Listed below are the longitudinal speed of sound and transverse speed of sound of 19 crystals that contain tantalum. None of the values is taken from experiment: each was calculated with PET-OMat-S, with UPET used for the runs.

```
crystal       structure  longitudinal speed of sound (km/s)  transverse speed of sound (km/s)
HfTaB4             Immm                                7.00                             4.416
Ta3Nb3C2N4         Pmm2                                7.15                             4.178
Y4TaN5               I4                                6.45                             3.976
TaNbCrC3           Imm2                                7.04                             3.968
HfTaNbC3           Imm2                                6.68                             3.949
Sr2TaFeO6        P4/mmm                                6.51                             3.765
Ta3VP4             Pmm2                                6.00                             3.513
TiTaAl2            Pmmm                                5.48                             2.977
Ta3Ir4MoSi4          Pm                                5.25                             2.704
TiTaRe2            P4mm                                4.94                             2.596
Ta3NbSi4           Pmmm                                5.05                             2.505
TaW4               Fmmm                                4.81                             2.502
Ta2SiGe            Pmmm                                4.73                             2.502
Ta6AlNi            Pm-3                                4.44                             2.380
TaNbRu2            P4mm                                5.02                             2.341
TaNi2Si            P4mm                                4.77                             1.863
TaPt3        Cu3Au type                                4.26                             1.740
TaNb3Mo2          P-3m1                                4.80                             1.723
TaN            wurtzite                                4.52                             0.915
```

The transverse speed of sound and the longitudinal speed of sound are seen to rise together in most cases, so that crystals with a higher transverse speed of sound tend to show a higher longitudinal speed of sound. Exceptions do occur. For Ta6AlNi, a transverse speed of sound of 2.380 km/s is found together with a longitudinal speed of sound of 4.44 km/s, and for TaNb3Mo2, a transverse speed of sound of 1.723 km/s together with a longitudinal speed of sound of 4.80 km/s. Thus Ta6AlNi has the higher transverse speed of sound, but its longitudinal speed of sound is lower. The calculations do not decide whether all the crystals can be made, and some of them have not been made at all.